## Calculated density, volume per atom and formation energy of crystals of space group P4/mmm

The following table gives the calculated density, volume per atom and formation energy of 10 crystals of space group P4/mmm. The calculations were carried out with mBEEF in VASP 6.6.1.

| crystal | density (g/cm³) | volume per atom (Å³) | formation energy (eV/atom) |
|---|---|---|---|
| LaYIn2O6 | 6.6 | 14.0 | -2.312 |
| TaAu3 | 19.0 | 16.9 | -0.121 |
| NbCo2Ru | 10.4 | 12.4 | -0.119 |
| Al4Ni3Rh | 6.7 | 12.0 | -0.889 |
| BaAl2SnO6 | 6.3 | 10.6 | -2.433 |
| NbWMo2 | 12.3 | 15.8 | -0.106 |
| LaYTi2O6 | 5.9 | 11.8 | -3.334 |
| BaCaTa2O6 | 8.0 | 13.2 | -3.016 |
| Ta2AlRu3 | 13.1 | 14.6 | -0.639 |
| BaSrTa2O6 | 8.5 | 13.4 | -3.062 |

The highest formation energy in the table is found for NbWMo2 (-0.106 eV/atom), and the lowest formation energy for LaYTi2O6 (-3.334 eV/atom). As a rule, though not without exceptions, the crystals with the higher densities are also those with the higher formation energies. The tendency does not hold for BaSrTa2O6 and LaYIn2O6. Here BaSrTa2O6 has the higher density (8.5 g/cm³, against 6.6 g/cm³ for LaYIn2O6), but its formation energy, -3.062 eV/atom, is lower than the -2.312 eV/atom found for LaYIn2O6. For LaYIn2O6 and Al4Ni3Rh the density is practically the same, 6.6 g/cm³ against 6.7 g/cm³. The formation energy, however, is -2.312 eV/atom in the one case and -0.889 eV/atom in the other. Of the crystals listed, 5 contain oxygen. Their mean formation energy is -2.831 eV/atom, against -0.375 eV/atom for the others.